Calculated band gap, ionisation energy and electron affinity for films that contain oxygen

Below you'll find 8 films that contain oxygen with their band gap, ionisation energy and electron affinity. These are calculated values. The method was r2SCAN+D3(BJ), run in the unnamed plane-wave code.

```json
[
  {"crystal": "MgZnO2(010)", "crystal structure": "C2/m", "film": "7.5 Å", "band gap (eV)": 1.37, "ionisation energy (eV)": 4.909, "electron affinity (eV)": 3.5},
  {"crystal": "Y2ScAlO6(11-20)", "crystal structure": "P-6m2", "film": "5.3 Å", "band gap (eV)": 3.46, "ionisation energy (eV)": 5.030, "electron affinity (eV)": 1.6},
  {"crystal": "RbSrCO3F(11-20)", "crystal structure": "P-6m2", "film": "5.3 Å", "band gap (eV)": 4.23, "ionisation energy (eV)": 5.401, "electron affinity (eV)": 1.2},
  {"crystal": "ZrSO(100)", "crystal structure": "P4/nmm", "film": "14.4 Å", "band gap (eV)": 1.63, "ionisation energy (eV)": 6.120, "electron affinity (eV)": 4.5},
  {"crystal": "BaBiClO2(100)", "crystal structure": "Cmcm", "film": "11.6 Å", "band gap (eV)": 2.29, "ionisation energy (eV)": 6.226, "electron affinity (eV)": 3.9},
  {"crystal": "ZnGeO3(10-11)", "crystal structure": "R-3", "film": "16.5 Å", "band gap (eV)": 2.48, "ionisation energy (eV)": 7.305, "electron affinity (eV)": 4.8},
  {"crystal": "LiTaO3(11-20)", "crystal structure": "R3c", "film": "7.7 Å", "band gap (eV)": 3.59, "ionisation energy (eV)": 7.348, "electron affinity (eV)": 3.8},
  {"crystal": "Zr5S2O8(101)", "crystal structure": "–", "film": "15 Å, S at the surface", "band gap (eV)": 2.58, "ionisation energy (eV)": 7.415, "electron affinity (eV)": 4.8}
]
```

- Crystals with a larger electron affinity mostly have a higher ionisation energy as well. It is a tendency, not a strict rule.
- Against this, MgZnO2(010) has a larger electron affinity than RbSrCO3F(11-20) (3.5 eV against 1.2 eV). Its ionisation energy, 4.909 eV, is lower than that of RbSrCO3F(11-20), 5.401 eV.
- The ionisation energy of Zr5S2O8(101) is the highest here, 7.415 eV. The ionisation energy of MgZnO2(010) is the lowest, 4.909 eV.